We calculate the ionisation energy, minimum direct gap and electron affinity of 9 films with (11-20) faces with revTPSS in VASP, and the following table reports the results. All structures enter these calculations after a prior relaxation with PBE.

| crystal | crystal structure | film | ionisation energy (eV) | minimum direct gap (eV) | electron affinity (eV) |
|---|---|---|---|---|---|
| Ba2SO(11-20) | P3m1 | 9.2 Å | 3.9 | 2.407 | 1.5 |
| LiCoO2(11-20) | P6_3mc | 5.7 Å | 4.7 | 0.350 | 4.5 |
| BaSrF4(11-20) | R-3m | 6.4 Å | 6.2 | 5.430 | 0.7 |
| CdPbTeSe(11-20) | R3m | 8.7 Å | 5.2 | 1.931 | 3.4 |
| Li4SeS(11-20) | R-3m | 10.4 Å | 5.3 | 3.378 | 2.0 |
| MgScGaO4(11-20) | R3m | 6.7 Å | 5.8 | 3.226 | 2.6 |
| YAlO3(11-20) | – | 11 Å, O at the surface | 6.5 | 4.181 | 2.3 |
| AlN(11-20) | – | 8 Å, Al at the surface | 5.6 | 2.799 | 2.8 |
| Mg4CdS5(11-20) | R3m | 6.1 Å | 6.1 | 2.904 | 3.2 |

For the electron affinity, LiCoO2(11-20) marks the upper end of the table at 4.5 eV, and BaSrF4(11-20) marks the lower end at 0.7 eV. As a rule, though not without exception, the crystals with the larger electron affinity show the smaller minimum direct gap. One exception concerns MgScGaO4(11-20) and Ba2SO(11-20): MgScGaO4(11-20) has the larger electron affinity, 2.6 eV compared with 1.5 eV, but its minimum direct gap, 3.226 eV, is larger than the 2.407 eV of Ba2SO(11-20).